The maximum shift of a host atom and defect formation energy of 16 point defects in crystals that contain hafnium were calculated with SevenNet-l3i5 in SevenNet and are listed below.

```json
[
  {"crystal": "HfGeO4", "crystal structure": "I4_1/a", "defect": "Ge vacancy, cell of 23 atoms", "max. shift of a host atom (Å)": 0.2, "defect formation energy (eV)": 11.1},
  {"crystal": "HfTi2TaSi8", "crystal structure": "Pm", "defect": "Si vacancy (site 2 of 8), cell of 23 atoms", "max. shift of a host atom (Å)": 0.2, "defect formation energy (eV)": 1.1},
  {"crystal": "CaHf2PbO6", "crystal structure": "Imm2", "defect": "Ca-on-Pb antisite, cell of 40 atoms", "max. shift of a host atom (Å)": 0.2, "defect formation energy (eV)": -4.1},
  {"crystal": "Hf3CN2", "crystal structure": "Immm", "defect": "C vacancy, cell of 29 atoms", "max. shift of a host atom (Å)": 0.0, "defect formation energy (eV)": 1.8},
  {"crystal": "Hf3TiN4", "crystal structure": "Pm-3m", "defect": "H interstitial, cell of 33 atoms", "max. shift of a host atom (Å)": 0.2, "defect formation energy (eV)": 1.3},
  {"crystal": "HfCdO3", "crystal structure": "R32", "defect": "Cd interstitial, cell of 31 atoms", "max. shift of a host atom (Å)": 1.4, "defect formation energy (eV)": 2.7},
  {"crystal": "ZrHf3O8", "crystal structure": "I-42m", "defect": "O vacancy (4-fold site), cell of 23 atoms", "max. shift of a host atom (Å)": 0.1, "defect formation energy (eV)": 6.3},
  {"crystal": "HfCoNiSi2", "crystal structure": "I-4m2", "defect": "Si-on-Co antisite, cell of 25 atoms", "max. shift of a host atom (Å)": 0.1, "defect formation energy (eV)": 1.6},
  {"crystal": "Hf4Nb2C3N3", "crystal structure": "Pm", "defect": "Nb vacancy (next to 4 C and 2 N), cell of 23 atoms", "max. shift of a host atom (Å)": 0.1, "defect formation energy (eV)": 4.0},
  {"crystal": "ZrHf2TaO8", "crystal structure": "Amm2", "defect": "Ta interstitial, cell of 25 atoms", "max. shift of a host atom (Å)": 0.6, "defect formation energy (eV)": 5.4},
  {"crystal": "HfSiC2", "crystal structure": "P3m1", "defect": "C-on-Si antisite (site 2 of 3), cell of 36 atoms", "max. shift of a host atom (Å)": 0.4, "defect formation energy (eV)": 4.8},
  {"crystal": "HfMoCN", "crystal structure": "P3m1", "defect": "Hf vacancy, cell of 35 atoms", "max. shift of a host atom (Å)": 0.1, "defect formation energy (eV)": 2.3},
  {"crystal": "Hf3N4", "crystal structure": "I-43d", "defect": "H interstitial, cell of 29 atoms", "max. shift of a host atom (Å)": 0.2, "defect formation energy (eV)": 1.3},
  {"crystal": "ZrHfN2", "crystal structure": "P-6m2", "defect": "Zr-on-Hf antisite, −1.2% biaxial strain in the (0001) plane, cell of 36 atoms", "max. shift of a host atom (Å)": 0.0, "defect formation energy (eV)": 0.3},
  {"crystal": "Hf3TiO8", "crystal structure": "I-42m", "defect": "H interstitial, cell of 25 atoms", "max. shift of a host atom (Å)": 0.4, "defect formation energy (eV)": 1.6},
  {"crystal": "HfTiSi2O8", "crystal structure": "Cmmm", "defect": "F interstitial, cell of 25 atoms", "max. shift of a host atom (Å)": 1.3, "defect formation energy (eV)": 0.5}
]
```

The Ge vacancy in HfGeO4 has the highest defect formation energy in the table, 11.1 eV, and the Ca-on-Pb antisite in CaHf2PbO6 the lowest, -4.1 eV. In this table, maximum shift of a host atom and defect formation energy show no clear relation.

The defects are neutral, and their energies are for atoms exchanged with the pure elements.